Here are 9 crystals of space group P-3m1. Their formation energy and density were calculated with PET-OMAD-S in UPET 0.3.1.

```json
[
  {"crystal": "Al2Si", "formation energy (eV/atom)": 0.1212, "density (g/cm³)": 2.9},
  {"crystal": "Al2Ga", "formation energy (eV/atom)": 0.0143, "density (g/cm³)": 4.1},
  {"crystal": "YAl2N3", "formation energy (eV/atom)": -1.3288, "density (g/cm³)": 5.0},
  {"crystal": "Y3C2I", "formation energy (eV/atom)": -0.7398, "density (g/cm³)": 5.8},
  {"crystal": "In2PdSi2", "formation energy (eV/atom)": 0.0178, "density (g/cm³)": 6.5},
  {"crystal": "Au2Ge2Te5", "formation energy (eV/atom)": -0.0717, "density (g/cm³)": 8.8},
  {"crystal": "BaGa3Au2", "formation energy (eV/atom)": -0.4496, "density (g/cm³)": 9.4},
  {"crystal": "Pt2Ge3", "formation energy (eV/atom)": -0.2551, "density (g/cm³)": 11.5},
  {"crystal": "PdIr", "formation energy (eV/atom)": 0.0805, "density (g/cm³)": 17.3}
]
```

PdIr has the highest density (17.3 g/cm³), Al2Si the lowest (2.9 g/cm³). Sorting by the formation energy does not sort the density in any clear way. Mean density: 4.0 g/cm³ for the 3 crystals that contain aluminium, 9.9 g/cm³ for the others.